**Results for crystals of space group P-6m2 that contain carbon: lattice parameter a, elastic constant C11 and elastic constant C12**

The table lists the lattice parameter a, elastic constant C11 and elastic constant C12 of 6 crystals of space group P-6m2 that contain carbon, calculated with rev-vdW-DF2 in VASP.

| crystal | a (Å) | C11 (GPa) | C12 (GPa) |
|---|---|---|---|
| ZrSiC2 | 3.511 | 249.3 | 232.06 |
| GePbC2 | 3.531 | 271.9 | 132.69 |
| GeSiC2 | 3.168 | 470.8 | 155.98 |
| SiSnC2 | 3.385 | 356.4 | 171.48 |
| TiSiC2 | 3.320 | 341.8 | 300.45 |
| SiPbC2 | 3.475 | 279.0 | 170.25 |

GeSiC2 has the highest elastic constant C11 in the table at 470.8 GPa, while ZrSiC2 has the lowest at 249.3 GPa. In most cases, the lattice parameter a is smaller where the elastic constant C11 is higher. The trend does not hold for GePbC2 and ZrSiC2. Although the elastic constant C11 of GePbC2 is higher (271.9 GPa versus 249.3 GPa), its lattice parameter a, 3.531 Å, is larger than that of ZrSiC2, 3.511 Å.